For this table we calculated the degree of spin polarisation near the Fermi level and maximum atomic spin moment of 6 crystals of three elements, using MGGAC as implemented in VASP 6.6.1. We started from structures that had been relaxed with PBEsol. Keep in mind that the mean atomic mass comes from the chemical formula, not from the calculations.

```
crystal           degree of spin polarisation (%)  max. spin moment of an atom (μB)  mean atomic mass (u)
Sc2GaCo (P4/mmm)                             9.95                              1.48                    55
Sc2InCo (P4/mmm)                             0.87                              1.47                    66
Sc2AlCo (P4/mmm)                            12.12                              1.44                    44
TiZnAu6 (P4/mmm)                            11.82                              1.11                   162
VW3N4 (P3m1)                                25.65                              0.88                    82
TiAlAg6 (Pmm2)                              22.88                              0.77                    90
```

As a rule of thumb for this set, the higher the degree of spin polarisation near the Fermi level, the smaller the maximum atomic spin moment, with some exceptions. An example that goes the other way: the degree of spin polarisation near the Fermi level of Sc2GaCo (9.95 %) is higher than that of Sc2InCo (0.87 %), and still Sc2GaCo has a larger maximum atomic spin moment, 1.48 μB compared with 1.47 μB.

The mean degree of spin polarisation near the Fermi level is 7.65 % for the 3 crystals that contain scandium and 20.12 % for all the others. Take Sc2AlCo 12.12 %, Sc2GaCo 9.95 %, Sc2InCo 0.87 %: a single element moves down its group from one entry to the next, and the degree of spin polarisation near the Fermi level goes down every time.